# Maximum atomic spin moment and maximum gap near the Fermi level for a set of bismuth-doped crystals

For 6 bismuth-doped crystals, the maximum atomic spin moment and maximum gap near the Fermi level were calculated with HSE06, using the unnamed code. The values are given in the table below. The structures used here were obtained beforehand by relaxation with PBEsol.

```
crystal	crystal structure	defect	max. spin moment of an atom (μB)	max. gap near the Fermi level (eV)
ZrHf3O8	Pmm2	Bi-doped, cell of 24 atoms	0.144	3.7
TiSiO4	C2	Bi-doped, cell of 36 atoms	0.279	3.2
SiGeO4	C2	Bi-doped, cell of 36 atoms	0.199	3.1
HfTi3O8	Cm	Bi-doped, cell of 36 atoms	0.127	1.7
CsMnSb	P4/nmm	Bi-doped, cell of 24 atoms	4.331	1.4
SrSnS3	Pnma	Bi-doped, cell of 40 atoms	0.135	0.8
```

In this set of crystals, the maximum atomic spin moment shows no clear dependence on the maximum gap near the Fermi level. The largest maximum gap near the Fermi level in the table is found for Bi-doped ZrHf3O8 (3.7 eV), the smallest for Bi-doped SrSnS3 (0.8 eV).